For 15 crystals that contain platinum, electron mean free path at 300 K and Drude plasma energy were calculated with r2SCAN using the unnamed code. The results are listed below.

```
crystal      structure  electron mean free path at 300 K (nm)  Drude plasma energy (eV)
Au2Pt             Immm                                     37                      6.84
PtRhSi    half-Heusler                                     29                      7.17
NiPtGe          P4/nmm                                     26                      3.56
Cu2Pt      cubic Laves                                     21                      6.46
Al3PtRu2        P4/mmm                                     20                      5.60
Pt2SiGe           P4mm                                     20                      4.70
PtSn2         fluorite                                     14                      5.89
PtSnSb          Pmn2_1                                     11                      4.81
LiPt2      cubic Laves                                      9                      5.74
SrGa3Pt           I4mm                                      8                      5.63
Pt3Mo           I4/mmm                                      7                      5.38
BaGa3Pt           I4mm                                      6                      5.10
PtRu2        CdI2 type                                      6                      8.17
ZnPt3       Cu3Au type                                      5                      6.59
PtIr           WC type                                      2                      7.20
```

At the top of the Drude plasma energy range is PtRu2 with 8.17 eV. At the bottom is NiPtGe with 3.56 eV. No clear link between Drude plasma energy and electron mean free path at 300 K appears in these data. PtRhSi (Drude plasma energy 7.17 eV, electron mean free path at 300 K 29 nm) and PtIr (Drude plasma energy 7.20 eV, electron mean free path at 300 K 2 nm) match closely in Drude plasma energy but not in electron mean free path at 300 K.